### Table of maximum gap near the Fermi level and maximum atomic spin moment for point defects in crystals that contain germanium

This table records the maximum gap near the Fermi level and maximum atomic spin moment calculated for 11 point defects in crystals that contain germanium. GPAW was used with PBEsol throughout. The geometries used here came from an earlier relaxation with r2SCAN.

| crystal | crystal structure | defect | max. gap near the Fermi level (eV) | max. spin moment of an atom (μB) |
|---|---|---|---|---|
| Si2GeO6 | C2 | 25% Ga | 4.270 | 0.1 |
| Ge3Sn3N8 | P-6 | C-doped, cell of 28 atoms | 0.380 | 0.3 |
| MgGeAs2 | I-42d | Ta-doped, cell of 32 atoms | 0.617 | 0.4 |
| Ge2N2O | Cmc2_1 | In-doped, cell of 40 atoms | 2.495 | 0.1 |
| ZnGeP2 | I-42d | Zn vacancy, cell of 39 atoms | 1.038 | 0.0 |
| GeTe | R3m | V-doped, cell of 32 atoms | 0.284 | 2.5 |
| Si5GeN8 | Pm | 12.5% C | 2.633 | 0.2 |
| Si3Ge3N8 | C2 | N vacancy (site 3 of 4), cell of 27 atoms | 1.212 | 0.2 |
| GeSn3O8 | Immm | N-doped, cell of 24 atoms | 0.677 | 0.3 |
| SiGe5N8 | I-4 | 6.25% O | 1.038 | 0.2 |
| LaYGeO5 | Pc | H interstitial, cell of 33 atoms | 2.469 | 0.1 |

Where the maximum gap near the Fermi level was larger, the maximum atomic spin moment was usually smaller. One counterexample was Si5GeN8 with 12.5% C, whose maximum gap near the Fermi level of 2.633 eV was larger than that of the Zn vacancy in ZnGeP2, at 1.038 eV. Its maximum atomic spin moment, 0.2 μB, was nevertheless larger than the 0.0 μB found for the Zn vacancy in ZnGeP2. The largest maximum gap near the Fermi level in the table, 4.270 eV, was found for Si2GeO6 with 25% Ga. The smallest, 0.284 eV, was found for V-doped GeTe.